### Crystals of 5 elements: Poisson's ratio, Debye temperature, longitudinal speed of sound and formation energy

All 11 crystals of 5 elements in the table were run with PET-OMat-S in UPET, and the columns give Poisson's ratio, Debye temperature, longitudinal speed of sound and formation energy.

```json
[
  {"crystal": "Cd2Hg2TeSeS2 (Amm2)", "Poisson's ratio": 0.3557, "elastic Debye temperature (K)": 161.1, "longitudinal speed of sound (km/s)": 3.2, "formation energy (eV/atom)": -0.347},
  {"crystal": "Zn2CdHg3Te3S3 (Cm)", "Poisson's ratio": 0.3237, "elastic Debye temperature (K)": 179.7, "longitudinal speed of sound (km/s)": 3.3, "formation energy (eV/atom)": -0.326},
  {"crystal": "GaIn3Sb2AsP (Pm)", "Poisson's ratio": 0.2656, "elastic Debye temperature (K)": 235.3, "longitudinal speed of sound (km/s)": 3.9, "formation energy (eV/atom)": -0.165},
  {"crystal": "AlGaIn2Se3S3 (P1)", "Poisson's ratio": 0.3578, "elastic Debye temperature (K)": 239.1, "longitudinal speed of sound (km/s)": 4.3, "formation energy (eV/atom)": -0.562},
  {"crystal": "Al2Ga2Sb2AsP (Pm)", "Poisson's ratio": 0.2524, "elastic Debye temperature (K)": 305.0, "longitudinal speed of sound (km/s)": 4.8, "formation energy (eV/atom)": -0.244},
  {"crystal": "AlGa3InAs4P (Cm)", "Poisson's ratio": 0.2522, "elastic Debye temperature (K)": 316.7, "longitudinal speed of sound (km/s)": 4.8, "formation energy (eV/atom)": -0.347},
  {"crystal": "Al5Ga2InAs2N6 (Imm2)", "Poisson's ratio": 0.2842, "elastic Debye temperature (K)": 495.5, "longitudinal speed of sound (km/s)": 6.6, "formation energy (eV/atom)": -0.599},
  {"crystal": "HfMn3Fe3Si4Ge2 (P1)", "Poisson's ratio": 0.2350, "elastic Debye temperature (K)": 509.6, "longitudinal speed of sound (km/s)": 6.2, "formation energy (eV/atom)": -0.424},
  {"crystal": "ScAl2Ga2InN6 (Cm)", "Poisson's ratio": 0.2864, "elastic Debye temperature (K)": 573.1, "longitudinal speed of sound (km/s)": 7.3, "formation energy (eV/atom)": -0.865},
  {"crystal": "Zr2TaNbC2N2 (Pm)", "Poisson's ratio": 0.2583, "elastic Debye temperature (K)": 590.9, "longitudinal speed of sound (km/s)": 7.1, "formation energy (eV/atom)": -1.133},
  {"crystal": "Ca3LiMgB3N6 (R-3m)", "Poisson's ratio": 0.2067, "elastic Debye temperature (K)": 717.9, "longitudinal speed of sound (km/s)": 8.3, "formation energy (eV/atom)": -1.114}
]
```

- Of all entries, Ca3LiMgB3N6 shows the highest Debye temperature, 717.9 K, and Cd2Hg2TeSeS2 the lowest, 161.1 K.
- In general, a higher longitudinal speed of sound comes with a higher Debye temperature in this table.
- Against the tendency, Al5Ga2InAs2N6 and HfMn3Fe3Si4Ge2 stand the other way round in Debye temperature: Al5Ga2InAs2N6 has the higher longitudinal speed of sound (6.6 km/s vs. 6.2 km/s), but a Debye temperature of 495.5 K, which is lower than 509.6 K.
- Splitting the table, the 4 crystals that contain nitrogen average 594.4 K in Debye temperature, and the others 278.1 K.